We calculated densities of states near the Fermi level for 10 crystals of space group C2/m. The method was AM05. The program was SIESTA 5.4.2. The results are listed below. Before these calculations, all structures had been relaxed with PBEsol. The mean atomic mass is derived from the formula, not from the calculations.

```
crystal    DOS within 0.2 eV of the Fermi level (states/eV per atom)  mean atomic mass (u)
HfTa4C5                                                         0.27                    96
Ni3Sn4                                                          0.41                    93
Rh3Te4                                                          0.56                   117
MgAl4                                                           0.39                    26
Ni3Sn2Sb2                                                       0.43                    94
Ti2FeS4                                                         0.55                    40
WP2                                                             0.26                    82
Fe3Ni2                                                          1.14                    57
WMoSi4                                                          0.08                    65
NaLiGa8                                                         0.20                    59
```

Knowing the density of states near the Fermi level of a crystal here says little about its mean atomic mass. The density of states near the Fermi level ranges from 0.08 states/eV per atom for WMoSi4 to 1.14 states/eV per atom for Fe3Ni2.